### Distance to the site's neighbours and change in volume per atom for a set of point defects in crystals that contain tantalum

Here we collect calculated values of the distance to the site's neighbours and change in volume per atom for 11 point defects in crystals that contain tantalum. Every value comes from EAM calculations run in LAMMPS 22 Jul 2025.

```
crystal,crystal structure,defect,mean distance to neighbours (Å),change in volume (%)
TaCo6W,P-6m2,"16.7% Ni, +0.75% biaxial strain in the (0001) plane",2.5546,-0.17
Ta2Co,I4/mcm,"25% Fe, −1% biaxial strain in the (001) plane",2.5941,-0.08
TaPd3,I4/mmm,"Ti-doped, cell of 36 atoms",2.8210,0.03
TaNi5,F-43m,"Fe-doped, cell of 24 atoms",2.7573,0.16
Ta5W4Mo,P4/mmm,"Zr-doped, cell of 40 atoms",2.8327,0.48
TiTaMo6,P4/mmm,"Zr-doped, cell of 32 atoms",2.7881,0.62
TiTaNi4,F-43m,"Zr-doped, cell of 24 atoms",2.8397,0.68
Ta,bcc,6.25% Zr,2.9125,1.38
Ta2Ni,I4/mcm,"Pt-doped, cell of 24 atoms",2.6637,1.84
TaAl3,Cu3Au type,"Au-doped, cell of 32 atoms",2.9142,3.20
TaMo5,Cmmm,10% Pb,2.8649,7.72
```

As a general trend, a crystal with a larger distance to the site's neighbours tends to have a larger change in volume per atom too. Compare Zr-doped Ta5W4Mo with Pt-doped Ta2Ni. The distance to the site's neighbours is 2.8327 Å for Zr-doped Ta5W4Mo and 2.6637 Å for Pt-doped Ta2Ni, so Zr-doped Ta5W4Mo has the larger distance to the site's neighbours, but its change in volume per atom is smaller: 0.48 % against 1.84 %. If we separate out the 3 crystals that contain molybdenum, their mean change in volume per atom comes to 2.94 %, compared with 0.88 % for the rest. For the change in volume per atom, the extremes are TaMo5 with 10% Pb (7.72 %) and TaCo6W with 16.7% Ni (−0.17 %), the former being the largest and the latter the smallest.